**Volume per atom, formation energy and density across crystals that contain silicon**

For 9 crystals that contain silicon, the table gives volume per atom, formation energy and density. Everything in it was computed with revTPSS in VASP. The mean atomic mass isn't a calculated result. It follows directly from the formula.

| crystal | structure | mean atomic mass (u) | volume per atom (Å³) | formation energy (eV/atom) | density (g/cm³) |
|---|---|---|---|---|---|
| Nb4Co4SiGe3 | P-43m | 71 | 14.76 | -0.5723 | 8.00 |
| LaZn3Si2 | P6/mmm | 65 | 17.36 | -0.2342 | 6.24 |
| Si3PbC4 | P3m1 | 42 | 12.11 | 0.2883 | 5.82 |
| BeSiAs2 | R3m | 47 | 18.97 | -0.1515 | 4.09 |
| HfWSi | Ima2 | 130 | 16.01 | -0.5250 | 13.50 |
| Si3Sn4C | Pm | 71 | 21.46 | 0.1871 | 5.52 |
| Si5Sn | P3m1 | 43 | 22.32 | 0.1122 | 3.21 |
| Co2Pt2SiGe3 | Pm | 94 | 14.04 | -0.4994 | 11.15 |
| Zr3Mo2Si3 | P6_3/mcm | 69 | 16.77 | -0.8243 | 6.81 |

At the top end for volume per atom is Si5Sn with 22.32 Å³. At the bottom is Si3PbC4 with 12.11 Å³. Broadly, the crystals with a larger volume per atom are the ones with a lower density, though there are exceptions. A case that breaks the pattern is HfWSi. Its volume per atom is larger than that of Si3PbC4 (16.01 Å³ vs. 12.11 Å³), and still its density is higher, 13.50 g/cm³ against 5.82 g/cm³ for Si3PbC4. HfWSi has the larger volume per atom but is still the denser of the two, because its atoms are heavier on average: 130 u against 42 u for Si3PbC4. Density is mean atomic mass over volume per atom, so that accounts for it fully.